The table below lists the formation energy, maximum atomic spin moment and density of states near the Fermi level of 14 crystals of space group P-6m2 that contain germanium. All values were calculated with PBEsol in VASP 6.6.1.

```
crystal     formation energy (eV/atom)  max. spin moment of an atom (μB)  DOS within 0.2 eV of the Fermi level (states/eV per atom)
In2CuGeO6                      -1.3383                               0.6                                                        0.1
MnGa2GeO6                      -1.5828                               3.9                                                        0.2
Co2Ni2SiGe                     -0.3839                               0.2                                                        0.7
Mn2FeCoGe2                     -0.1897                               2.3                                                        0.7
Sc2NiGeN4                      -0.6173                               0.0                                                        0.7
Mn2Co2SiGe                     -0.3486                               2.3                                                        0.8
TiCo2Pt2Ge                     -0.2941                               1.1                                                        0.8
VCo2Ir2Ge                      -0.0742                               0.7                                                        0.9
Co2Pt2GePb                      0.1866                               1.4                                                        0.9
VPd4Ge                         -0.2533                               1.4                                                        1.0
Mn6GePb                         0.2206                               1.7                                                        1.1
Co4PtGe                         0.0039                               1.6                                                        1.2
Ti2Co2SiGe                     -0.3070                               1.1                                                        1.2
Co4NiGe                         0.0015                               1.4                                                        1.3
```

Of the crystals in the table, Mn6GePb has the highest formation energy, 0.2206 eV/atom, and MnGa2GeO6 has the lowest, -1.5828 eV/atom. When we compare density of states near the Fermi level and formation energy, we find that the two tend to rise together: a higher density of states near the Fermi level mostly goes with a higher formation energy. The tendency does not hold for every pair. Compare Ti2Co2SiGe and VCo2Ir2Ge: Ti2Co2SiGe has the higher density of states near the Fermi level (1.2 states/eV per atom against 0.9 states/eV per atom), while its formation energy is lower (-0.3070 eV/atom against -0.0742 eV/atom). Averaged over the 9 crystals that contain cobalt, the formation energy comes to -0.1562 eV/atom, compared with -0.7142 eV/atom for the others.